Below are gap between filled and empty levels and substitution energy of 7 point defects in crystals that contain iodine. All values were calculated in Quantum ESPRESSO with PBE+D3(BJ).

| crystal | crystal structure | defect | gap between filled and empty levels (eV) | substitution energy (eV) |
|---|---|---|---|---|
| SbSI | Pnma | Te-doped, cell of 24 atoms | 0.04 | 1.8 |
| PbI2 | CdI2 type | Sb-doped, −0.75% biaxial strain in the (0001) plane, cell of 27 atoms | 0.00 | 2.3 |
| BiSI | Pnma | Se-doped, cell of 24 atoms | 1.62 | 0.2 |
| LiInI2Br2 | P2/m | Sn-doped, cell of 24 atoms | 0.00 | 0.6 |
| SnPb2I4Br2 | P3m1 | Te-doped, cell of 36 atoms | 0.08 | 2.5 |
| SbSeI | Pnma | Br-doped, cell of 24 atoms | 0.00 | 0.4 |
| Sb2SeSI2 | Pmn2_1 | Si-doped, cell of 24 atoms | 0.52 | 0.9 |

The 3 crystals that contain sulfur have a mean gap between filled and empty levels of 0.73 eV, the others one of 0.02 eV. No clear link between gap between filled and empty levels and substitution energy appears in these data.